# Worked example: mean nearest-neighbour distance, bulk modulus, Poisson's ratio and Debye temperature of crystals that contain boron

The table below lists the mean nearest-neighbour distance, bulk modulus, Poisson's ratio and Debye temperature of 11 crystals that contain boron, all calculated with SevenNet-0 in SevenNet 0.13.0.

| crystal | structure | mean nearest-neighbour distance (Å) | bulk modulus (GPa) | Poisson's ratio | elastic Debye temperature (K) |
|---|---|---|---|---|---|
| InBSbAs | Pm | 2.364 | 22.3 | 0.314 | 149 |
| GaIn2BAs4 | Pm | 2.336 | 54.1 | 0.340 | 221 |
| Al4BSb2As3 | Imm2 | 2.372 | 71.1 | 0.323 | 305 |
| GaBAs2 | I-42d | 2.205 | 80.9 | 0.326 | 312 |
| La3Fe4Os4B6 | Fmm2 | 2.265 | 200.1 | 0.370 | 326 |
| LaLuRh6B4 | P6/mmm | 2.365 | 199.3 | 0.352 | 360 |
| FeNi3B4 | Cm | 1.939 | 257.3 | 0.384 | 506 |
| ScHfB4 | Immm | 2.046 | 193.2 | 0.296 | 542 |
| Sc6Al3Ga2BN12 | P31m | 1.911 | 153.0 | 0.338 | 555 |
| VCrB2 | P-1 | 1.982 | 287.3 | 0.343 | 669 |
| TaNbB2O8 | I-4m2 | 1.578 | 246.8 | 0.263 | 737 |

As a rule, a higher Debye temperature tends to come with a smaller mean nearest-neighbour distance in this table, though not in every case. Compare Al4BSb2As3 and InBSbAs. Al4BSb2As3 has the higher Debye temperature, 305 K against 149 K. But its mean nearest-neighbour distance, 2.372 Å, is larger than the 2.364 Å of InBSbAs. The mean nearest-neighbour distance ranges from 1.578 Å for TaNbB2O8 up to 2.372 Å for Al4BSb2As3.